Calculated values of minimum direct gaps for 11 crystals of four elements are collected in the table. The calculations used r2SCAN+rVV10 in VASP 6.6.1. The crystal structures were relaxed beforehand with another method, PBEsol. Only the formula is needed for the mean atomic mass, so this column is not a calculated result.

| crystal | structure | mean atomic mass (u) | minimum direct gap (eV) |
|---|---|---|---|
| Pb4TeSe2S | I4/mmm | 143 | 0.306 |
| ZrTiPb2O6 | Pmm2 | 65 | 2.702 |
| Pb2SeSO6 | Pm | 62 | 3.443 |
| PbSbAsO6 | P-31c | 56 | 2.849 |
| HfSiN2O | Cc | 50 | 3.986 |
| Zr2HfGeO8 | Pmm2 | 47 | 1.611 |
| ScAlInN3 | Imm2 | 38 | 2.603 |
| Y2AsPO8 | I-42d | 34 | 4.873 |
| Ca2TiSnO6 | I4/m | 34 | 3.648 |
| Sc2AlGaN4 | Cm | 30 | 1.928 |
| Na3AgH4O4 | Cm | 20 | 1.746 |

The mean atomic mass does not follow the minimum direct gap in any clear way across these crystals. A mean minimum direct gap of 3.107 eV belongs to the 8 crystals that contain oxygen. For the remaining crystals it is 1.612 eV. At the top of the range, Y2AsPO8 reaches a minimum direct gap of 4.873 eV. At the bottom stands Pb4TeSe2S with 0.306 eV.